Calculations with PET-OMAD-S in UPET 0.3.1 give the elastic constant C12, density and Debye temperature for each of the 12 crystals of two elements in the table.

| crystal | structure | C12 (GPa) | density (g/cm³) | elastic Debye temperature (K) |
|---|---|---|---|---|
| LiPt7 | Fm-3m | 189.6 | 19.59 | 285 |
| IrRu2 | CdI2 type | 183.1 | 16.07 | 526 |
| Ni4W | I4/m | 172.3 | 12.32 | 420 |
| ScRh3 | Cu3Au type | 157.8 | 10.14 | 389 |
| Ta4B3 | R3m | 132.8 | 13.72 | 326 |
| Ag3Sn | Cu3Au type | 98.1 | 10.11 | 193 |
| AgPt | P4/mmm | 94.2 | 16.07 | 252 |
| SrSi2 | P4_132 | 45.3 | 3.49 | 348 |
| BeTe | wurtzite | 36.3 | 5.13 | 330 |
| ZrB | rock salt | 35.5 | 5.89 | 505 |
| YTe | WC type | 29.6 | 6.35 | 277 |
| CO2 | I-42d | -28.1 | 3.20 | 1050 |

The highest elastic constant C12 belongs to LiPt7, at 189.6 GPa. The lowest elastic constant C12 belongs to CO2, at -28.1 GPa. The density mostly follows the elastic constant C12: crystals with a higher elastic constant C12 generally show a higher density. Compare ScRh3 with AgPt: the elastic constant C12 is higher for ScRh3 (157.8 GPa) than for AgPt (94.2 GPa), while the density of ScRh3 (10.14 g/cm³) is lower than that of AgPt (16.07 g/cm³). This is an exception to the tendency.